The table below holds the elastic constant C13, maximum zone-centre phonon frequency without LO shift, elastic constant C12 and density for 11 crystals that contain bromine. All values are computed with MACE-MPA-0 in MACE.

| crystal | structure | C13 (GPa) | max. phonon at Γ, no LO shift (cm⁻¹) | C12 (GPa) | density (g/cm³) |
|---|---|---|---|---|---|
| K3IBr2 | P-3m1 | 9 | 143.9 | 7.2 | 2.8 |
| NaAuBrCl | R3m | 11 | 213.6 | 39.8 | 4.5 |
| NaAgIBr | R3m | 14 | 134.2 | 25.9 | 4.8 |
| Mg2SbBr | R-3m | 21 | 231.7 | 35.1 | 3.9 |
| KScPBr | R3m | 22 | 278.9 | 24.9 | 2.9 |
| LiCrAsBr | P3m1 | 23 | 265.1 | 29.8 | 4.5 |
| CuAgIBr | R3m | 28 | 145.1 | 24.9 | 5.3 |
| Zn2SbBr | R-3m | 29 | 134.0 | 43.5 | 5.9 |
| Sr3Ru2Br2O5 | I4/mmm | 40 | 496.5 | 61.0 | 5.5 |
| Sc2BiBrO4 | P4/mmm | 41 | 474.9 | 83.7 | 4.9 |
| Ti2BrN | P-6m2 | 64 | 296.8 | 63.1 | 5.7 |

Crystals with a higher density mostly have a higher elastic constant C13 as well. NaAuBrCl has a higher density than KScPBr (4.5 g/cm³ against 2.9 g/cm³), yet its elastic constant C13 is lower (11 GPa against 22 GPa). Zn2SbBr is a further exception when compared with Sc2BiBrO4. Its density of 5.9 g/cm³ is higher than the 4.9 g/cm³ of Sc2BiBrO4, and still its elastic constant C13 of 29 GPa is lower than the 41 GPa of Sc2BiBrO4. The density ranges from 2.8 g/cm³ for K3IBr2 up to 5.9 g/cm³ for Zn2SbBr.